### Crystals of space group R3m: band gap and effective hole mass

For 15 crystals of space group R3m, the band gap and effective hole mass were calculated with r2SCAN, using VASP, and are given in the following table.

| crystal | band gap (eV) | hole mass (mₑ) |
|---|---|---|
| KS3Br | 1.84 | 3.0 |
| Sc4ZnAs4S | 1.56 | 2.1 |
| NaYBr2Cl2 | 4.33 | 1.0 |
| Si2GeN4 | 3.15 | 0.8 |
| TiSi4C5 | 1.27 | 0.8 |
| Cs2HfI3Br3 | 2.78 | 0.8 |
| Ti4PdPt3SiSn3 | 0.86 | 0.7 |
| HfSnCO | 2.20 | 0.5 |
| ZnHg2PbS4 | 0.77 | 0.4 |
| GaInS2 | 0.68 | 0.3 |
| ZnInAsTe | 0.61 | 0.3 |
| Al4B3As6N | 0.30 | 0.3 |
| Si7Sn3 | 0.34 | 0.2 |
| In5AsP4 | 0.71 | 0.2 |
| Ga7As6P | 1.07 | 0.1 |

The band gap ranges from 0.30 eV for Al4B3As6N to 4.33 eV for NaYBr2Cl2. Crystals with a larger effective hole mass tend to have a larger band gap as well. An exception is GaInS2 compared with Ga7As6P. Although GaInS2 has the larger effective hole mass, 0.3 mₑ against 0.1 mₑ, its band gap of 0.68 eV is smaller than the 1.07 eV of Ga7As6P. A mean band gap of 2.98 eV is found for the 3 crystals that contain bromine, and one of 1.13 eV for the rest. The calculations do not show which of these crystals can actually be prepared. Some have been described only theoretically.